# Calculated net spin moments per atom of crystals that contain selenium

This page gives calculated net spin moments per atom for 6 crystals that contain selenium. The calculations were done in VASP at the HSE06 level. The crystal structures had been relaxed with rVV10 before these calculations. Unlike the other columns, the mean atomic mass needs no calculation beyond the formula.

| crystal | mean atomic mass (u) | net moment per atom (μB) |
|---|---|---|
| MoSe2 (Pa-3) | 85 | 0.7 |
| CdCoSe2 (P-4m2) | 82 | 0.8 |
| ZnCoSe2 (P-4m2) | 71 | 0.8 |
| Cr2SiGeSe6 (R3) | 68 | 0.6 |
| FeSe (Cmme) | 67 | 0.0 |
| VCrP2Se8 (C2) | 66 | 0.4 |

There is a rough trend that the mean atomic mass is higher where the net spin moment per atom is larger. ZnCoSe2 and MoSe2 go the other way. Although the net spin moment per atom of ZnCoSe2 (0.8 μB) is larger than that of MoSe2 (0.7 μB), the mean atomic mass of ZnCoSe2 (71 u) is lower than that of MoSe2 (85 u).